We look at the maximum gap near the Fermi level and maximum atomic spin moment of 9 point defects in crystals that contain oxygen. The numbers are calculated, not measured. The method is rVV10, and the program is VASP.

| crystal | crystal structure | defect | max. gap near the Fermi level (eV) | max. spin moment of an atom (μB) |
|---|---|---|---|---|
| WMo3O12 | Pm | 4.17% P | 0.3 | 0.297 |
| GeSnO4 | P-3m1 | Sn vacancy, cell of 23 atoms | 0.4 | 0.505 |
| MnFeH4O4 | P2/m | Al-doped, cell of 40 atoms | 0.4 | 4.471 |
| SnPb3O4 | I4mm | Cu-doped, cell of 32 atoms | 0.7 | 0.522 |
| PbO | Pbcm | In-doped, cell of 32 atoms | 0.8 | 0.253 |
| SnO | Pmn2_1 | H interstitial, +2.4% biaxial strain in the (010) plane, cell of 33 atoms | 0.9 | 0.193 |
| WMoO6 | Pm | Ta-doped, cell of 32 atoms | 1.2 | 0.493 |
| CuSiO3 | Pmma | Sb-doped, cell of 40 atoms | 1.4 | 0.634 |
| PbSeO3 | P2_1/m | Au-doped, cell of 30 atoms | 1.7 | 0.487 |

Al-doped MnFeH4O4 has the largest maximum atomic spin moment here, 4.471 μB. The H interstitial in SnO has the smallest, 0.193 μB. The maximum atomic spin moment and the maximum gap near the Fermi level show no clear relation in this table.